# Films that contain copper: mean nearest-neighbour distance and surface energy

I ran PET-OMAD-S calculations in UPET for 9 films that contain copper, and the table collects the resulting mean nearest-neighbour distance and surface energy.

| crystal | crystal structure | film | mean nearest-neighbour distance (Å) | surface energy (J/m²) |
|---|---|---|---|---|
| CuRhO2(11-20) | R-3m | 4.6 Å | 1.8354 | 1.451 |
| Cu2IN(100) | I-4m2 | 3.5 Å | 1.9429 | 0.433 |
| AlCuS2(110) | I-42d | 3.7 Å | 2.2106 | 0.484 |
| Cu2SnS3(010) | Cc | 17.2 Å | 2.2796 | 0.444 |
| Al4CuPt(11-20) | R-3m | 4.1 Å | 2.4360 | 1.431 |
| Al6Cu3Ir(11-20) | P3m1 | 4.1 Å | 2.4618 | 1.400 |
| TiAlCu2(110) | P4mm | 8.3 Å | 2.4837 | 1.694 |
| TiAl4Cu(100) | P4/nmm | 6.1 Å | 2.5011 | 1.214 |
| CuAg2Sn(010) | P2_1/m | 9.1 Å | 2.6986 | 0.853 |

In this table I find no clear connection between the surface energy and the mean nearest-neighbour distance. With a surface energy of 1.451 J/m² for CuRhO2(11-20) and 1.431 J/m² for Al4CuPt(11-20), the two are nearly alike in that respect. Their mean nearest-neighbour distances, 1.8354 Å and 2.4360 Å, are not. The mean nearest-neighbour distances range from 1.8354 Å for CuRhO2(11-20) up to 2.6986 Å for CuAg2Sn(010).